Density, formation energy and mean nearest-neighbour distance of crystals of space group C2

This data set contains 7 crystals of space group C2. For each, UPET with PET-OMAD-S provides the calculated density, formation energy and mean nearest-neighbour distance.

```
crystal      density (g/cm³)  formation energy (eV/atom)  mean nearest-neighbour distance (Å)
Sc6GaInN8               5.28                      -1.538                                 2.20
TaNbN2                 11.75                      -1.294                                 2.20
Sc2GaInN4               6.16                      -0.987                                 2.19
TiTaSi3Ge               7.37                      -0.567                                 2.55
Ti2WSi2Ge4              7.88                      -0.415                                 2.58
Zn4SiSn3As8             5.35                      -0.128                                 2.44
ScTaGe2Pb2             10.75                      -0.035                                 2.82
```

The table's largest mean nearest-neighbour distance belongs to ScTaGe2Pb2 (2.82 Å), its smallest to Sc2GaInN4 (2.19 Å). Crystals with a larger mean nearest-neighbour distance mostly have a higher formation energy as well. Compare Sc6GaInN8 with Sc2GaInN4: Sc6GaInN8 has a larger mean nearest-neighbour distance (2.20 Å against 2.19 Å), and still its formation energy is lower (-1.538 eV/atom against -0.987 eV/atom).